Table of band gap, electron affinity and ionisation energy for single layers

Using VASP with HSE06+D3(BJ), we calculated the band gap, electron affinity and ionisation energy of 15 single layers. The table summarises these values. The crystal structures were not relaxed with the same method. That step had already been done with PBE.

```
crystal   band gap (eV)  electron affinity (eV)  ionisation energy (eV)
GeSnSe4             0.9                    5.45                   6.346
GeSn2Se6            1.0                    5.39                   6.412
Sb2Te3              1.2                    4.07                   5.222
GaGeTe              1.4                    3.99                   5.355
In2Te3              1.4                    3.98                   5.354
Bi2Te3              1.6                    4.13                   5.738
GeSnS4              1.8                    5.34                   7.172
Ga2TeSe             2.2                    3.57                   5.736
GaI3                2.3                    4.57                   6.875
InI3                2.8                    4.36                   7.130
BiI3                3.3                    3.94                   7.221
GaS                 3.3                    3.53                   6.816
AlI3                3.3                    3.58                   6.901
CdGeCl6             3.9                    4.85                   8.763
CdSiCl6             5.2                    3.40                   8.585
```

Crystals with a higher ionisation energy mostly have a larger band gap as well, although this is a tendency rather than a strict rule. Compare GeSnS4 with GaS. Although the ionisation energy of GeSnS4 (7.172 eV) is higher than that of GaS (6.816 eV), the band gap of GeSnS4 (1.8 eV) is smaller than that of GaS (3.3 eV). For the band gap, the two extremes are CdSiCl6, at 5.2 eV, and GeSnSe4, at 0.9 eV.